Crystals of space group Amm2 that contain silicon: computed transverse speed of sound, Young's modulus and Poisson's ratio

For 9 crystals of space group Amm2 that contain silicon, the transverse speed of sound, Young's modulus and Poisson's ratio were calculated with PET-OMat-S using UPET 0.3.1. The values are given below.

| crystal | transverse speed of sound (km/s) | Young's modulus (GPa) | Poisson's ratio |
|---|---|---|---|
| WMoSi3Ge | 4.142 | 354.89 | 0.1988 |
| TaWSi2Ge2 | 3.542 | 311.94 | 0.1942 |
| NbWSi2Ge2 | 3.774 | 298.99 | 0.1968 |
| VWSi2Ge2 | 3.833 | 298.67 | 0.1999 |
| NiPtIr2Si4 | 2.473 | 188.80 | 0.3427 |
| Ti2VSi3 | 3.986 | 185.68 | 0.2861 |
| ZrTiVSi3 | 3.689 | 169.84 | 0.2827 |
| Si7C | 5.099 | 157.15 | 0.2273 |
| PdPt5SiGe2 | 1.651 | 113.67 | 0.3938 |

A higher Young's modulus mostly goes together with a lower Poisson's ratio in this table. Exceptions exist, such as NiPtIr2Si4 compared with Si7C. The Young's modulus of NiPtIr2Si4 (188.80 GPa) is higher than that of Si7C (157.15 GPa), but its Poisson's ratio (0.3427) is higher than 0.2273. Of all entries, PdPt5SiGe2 has the highest Poisson's ratio, at 0.3938, while TaWSi2Ge2 has the lowest Poisson's ratio, at 0.1942. Averaged over the 4 crystals that contain tungsten, the Poisson's ratio comes to 0.1974, while the other crystals give a mean of 0.3065. A steady decrease in Poisson's ratio is seen when one element is replaced by the next one down its group: VWSi2Ge2 0.1999, NbWSi2Ge2 0.1968, TaWSi2Ge2 0.1942.